**Maximum shift of a host atom and outward shift of the neighbours of point defects in crystals that contain thallium**

Table below has 15 point defects in crystals that contain thallium. Columns: maximum shift of a host atom and outward shift of the neighbours. All values calculated with PBE in VASP 6.6.1.

| crystal | crystal structure | defect | max. shift of a host atom (Å) | mean outward shift of neighbours (Å) |
|---|---|---|---|---|
| Ti3TlN | Pm-3m | Tl vacancy, cell of 34 atoms | 0.029 | -0.01 |
| TlBi2 | P6/mmm | Bi-on-Tl antisite, cell of 36 atoms | 0.030 | -0.02 |
| KTlI2 | P4/mmm | K-on-Tl antisite, cell of 32 atoms | 0.033 | 0.02 |
| TlCl | rock salt | Tl vacancy, cell of 31 atoms | 0.099 | 0.10 |
| Tl3AsSe3 | R3m | As-on-Se antisite, cell of 28 atoms | 0.122 | -0.03 |
| Tl2O3 | R-3c | O vacancy, cell of 29 atoms | 0.199 | 0.03 |
| Tl3ICl2 | P-6m2 | I vacancy, cell of 23 atoms | 0.199 | -0.09 |
| TlBiSe2 | R-3m | Bi-on-Tl antisite, cell of 28 atoms | 0.203 | -0.20 |
| ZnGaTlO4 | R3m | Ga-on-Tl antisite, cell of 28 atoms | 0.213 | -0.20 |
| VTlC2 | R3m | Tl vacancy, cell of 27 atoms | 0.310 | 0.09 |
| TlBiS2 | R-3m | Bi vacancy, +1.5% biaxial strain in the (0001) plane, cell of 27 atoms | 0.315 | 0.31 |
| RbTl2Bi | I4/mmm | Rb vacancy, −0.8% biaxial strain in the (001) plane, cell of 31 atoms | 0.318 | -0.32 |
| TlBiF4 | P2_1 | F vacancy (site 2 of 4), cell of 23 atoms | 0.492 | -0.12 |
| Sr2TlAsI2 | P-6m2 | As vacancy, +0.75% biaxial strain in the (0001) plane, cell of 23 atoms | 0.643 | 0.25 |
| GaTlSeS | – | Tl-on-Ga antisite, sheet, cell of 36 atoms | 1.504 | 0.53 |

For outward shift of the neighbours, the Tl-on-Ga antisite in GaTlSeS is at the top with 0.53 Å and the Rb vacancy in RbTl2Bi at the bottom with -0.32 Å. Checked outward shift of the neighbours against maximum shift of a host atom. No clear relation in this set.